For 12 films with (11-20) faces, the band gap and electron affinity were computed at the r2SCAN+D4 level with the unnamed code. The values are given in the table. The calculations were carried out on structures relaxed with r2SCAN.

```
crystal            crystal structure    film  band gap (eV)  electron affinity (eV)
Be4CdSe2S3(11-20)                R3m   3.6 Å           3.63                     3.0
Zn2BeSe2S(11-20)                P3m1   7.6 Å           3.04                     3.1
MgZnSe2(11-20)                  P3m1   8.3 Å           2.98                     3.3
Al2In2P3N(11-20)                P3m1   3.8 Å           2.38                     3.4
ZnSe(11-20)                 wurtzite   8.1 Å           2.69                     3.4
HgZnTe2(11-20)                   R3m   4.4 Å           1.92                     3.5
ZnHgTeSe(11-20)                 P3m1   6.4 Å           1.82                     3.8
MgS2(11-20)                     R-3m  15.9 Å           1.40                     3.9
GaInBiAs(11-20)                  R3m  11.0 Å           0.57                     4.0
GaInAs2(11-20)                   R3m  10.4 Å           1.10                     4.0
CaSb2O6(11-20)                 P-31m   5.3 Å           2.87                     4.3
Cd3SeS2(11-20)                 P-3m1   7.7 Å           0.61                     4.7
```

The extremes of the band gap were 3.63 eV for Be4CdSe2S3(11-20) and 0.57 eV for GaInBiAs(11-20). The data showed a general tendency for the electron affinity to be smaller where the band gap was larger. Against this tendency, the band gap of CaSb2O6(11-20) (2.87 eV) exceeded that of ZnHgTeSe(11-20) (1.82 eV), while the electron affinity of CaSb2O6(11-20), at 4.3 eV, was larger than that of ZnHgTeSe(11-20), at 3.8 eV.